# Crystals of space group C2/c that contain nitrogen, calculated effective hole mass and band gap

The effective hole mass and band gap below were calculated for 6 crystals of space group C2/c that contain nitrogen with PBE, using CP2K 2026.2. Mean atomic masses are fixed by the formulas and need no calculation.

```
crystal	hole mass (mₑ)	band gap (eV)	mean atomic mass (u)
Y2C2N4O	1.581	3.47	30.43
Ca3Al2N4	0.796	2.61	25.58
Ca3Sc2N4	1.530	2.30	29.57
ScAlInN3	0.543	1.98	38.13
Ca3Ga2N4	0.534	1.89	35.08
Ca3In2N4	0.390	0.83	45.10
```

Effective hole mass ranges from 0.390 mₑ for Ca3In2N4 to 1.581 mₑ for Y2C2N4O. Crystals with a larger band gap mostly have a larger effective hole mass as well. Against this tendency, the band gap of Ca3Al2N4 exceeds that of Ca3Sc2N4 (2.61 eV against 2.30 eV), while its effective hole mass is smaller: 0.796 mₑ against 1.530 mₑ. In the series Ca3Al2N4 0.796 mₑ, Ca3Ga2N4 0.534 mₑ, Ca3In2N4 0.390 mₑ, one element moves down its group and the effective hole mass falls at each step.